Computed densities of states near the Fermi level of crystals that contain vanadium

We computed densities of states near the Fermi level with optB88-vdW in SIESTA 5.4.2 for 10 crystals that contain vanadium, and the table gives the results. The geometries come from an earlier relaxation with r2SCAN. The formula alone gives the mean atomic mass, so that column does not depend on the calculations.

```
crystal,mean atomic mass (u),DOS within 0.2 eV of the Fermi level (states/eV per atom)
Ti5V (P-62m),48.4,1.547
VWN2 (Pmma),65.7,0.495
TaVC (P3m1),81.3,0.383
TiVGe4 (F222),64.9,0.461
TiVWSi6 (P2),50.1,0.400
V3Ge (Pm-3n),56.4,1.458
V2O3 (R-3c),30.0,0.892
VMoSi3Ge (Amm2),50.6,0.370
V4W3 (I4/mmm),107.9,0.992
V8Pt (I4/mmm),67.0,1.006
```

The highest density of states near the Fermi level in the table belongs to Ti5V (1.547 states/eV per atom), the lowest to VMoSi3Ge (0.370 states/eV per atom). Knowing the density of states near the Fermi level of a crystal here tells you little about its mean atomic mass.